For 7 crystals of space group Pnma, the volume per atom, formation energy and density were calculated with optB88-vdW, using SIESTA 5.4.2, and the results are collected in the table.

| crystal | volume per atom (Å³) | formation energy (eV/atom) | density (g/cm³) |
|---|---|---|---|
| PbICl | 30.4 | -1.4570 | 6.728 |
| SnICl | 30.2 | -1.3216 | 5.159 |
| GeICl | 29.3 | -1.0755 | 4.442 |
| PtGe | 17.3 | -0.3846 | 12.883 |
| NbIrSi | 15.2 | -0.7836 | 11.393 |
| TaIrSi | 15.1 | -0.7316 | 14.703 |
| NiSi | 12.5 | -0.4252 | 5.783 |

The formation energy and the volume per atom move mostly in opposite directions: a higher formation energy usually goes with a smaller volume per atom. The tendency does not hold for PtGe compared with TaIrSi. With -0.3846 eV/atom its formation energy is higher than the -0.7316 eV/atom of TaIrSi, while its volume per atom of 17.3 Å³ is larger than 15.1 Å³. For the 3 crystals that contain chlorine, the volume per atom averages 30.0 Å³. The others average 15.0 Å³.